**Calculated elastic constant C13, volume per atom, elastic constant C44 and elastic constant C33 of crystals of three elements**

This table contains calculated elastic constant C13, volume per atom, elastic constant C44 and elastic constant C33 for 11 crystals of three elements. Method: BLYP. Code: SIESTA.

```
crystal,structure,C13 (GPa),volume per atom (Å³),C44 (GPa),C33 (GPa)
Cs2HI,P4/mbm,4.39,45.53,2.89,27
Cs2IF,P4/mbm,5.60,43.04,1.80,37
Sc2PI3,P4/mmm,11.42,31.97,15.49,113
CaZrSb2,R-3m,35.90,29.97,36.43,78
Sc2PBr3,P4/mmm,12.05,26.73,16.52,145
Al4AsP3,R3m,30.58,22.60,41.93,149
CaZrP2,R-3m,44.61,22.27,56.68,131
Li4CdP2,R-3m,8.24,20.29,8.68,87
ZrRuC,P-62m,156.42,13.38,107.96,356
MgZrN2,P3m1,56.11,13.38,35.52,304
MgTiN2,P3m1,61.75,11.50,14.51,366
```

ZrRuC has the highest elastic constant C44 in the table, 107.96 GPa. The lowest is that of Cs2IF, 1.80 GPa. Crystals with a higher elastic constant C44 tend to have a higher elastic constant C13. Counter to this, Al4AsP3 combines a higher elastic constant C44 than MgTiN2 (41.93 GPa against 14.51 GPa) with a lower elastic constant C13 (30.58 GPa against 61.75 GPa). Crystals that contain zirconium (4 in the table) average 59.15 GPa in elastic constant C44, against 14.55 GPa for the others. Compared with measurement, BLYP usually gives slightly larger volumes and therefore slightly lower densities.